Listed below are 8 crystals that contain iron together with their volume per atom and degree of spin polarisation near the Fermi level. These values were obtained from calculations with LDA performed in the unnamed plane-wave code.

```
crystal              volume per atom (Å³)  degree of spin polarisation (%)
Li2FeNiO4 (I-4m2)                   7.717                               58
Fe2Co3Ni3 (P-4m2)                  10.197                               30
FeNi (P4/mmm)                      10.322                                5
MnFe5Co4 (P4/mmm)                  10.484                               35
BiFeO3 (R3c)                       10.910                               67
Fe5Co4Pt (P4/mmm)                  11.059                               55
Fe3NiPdPt (P3m1)                   12.229                               42
La2Fe3AuSi4 (P-4m2)                16.138                               18
```

The values in the table gave no indication that the degree of spin polarisation near the Fermi level depended on the volume per atom in a systematic way. The volume per atom was largest for La2Fe3AuSi4, at 16.138 Å³, and smallest for Li2FeNiO4, at 7.717 Å³.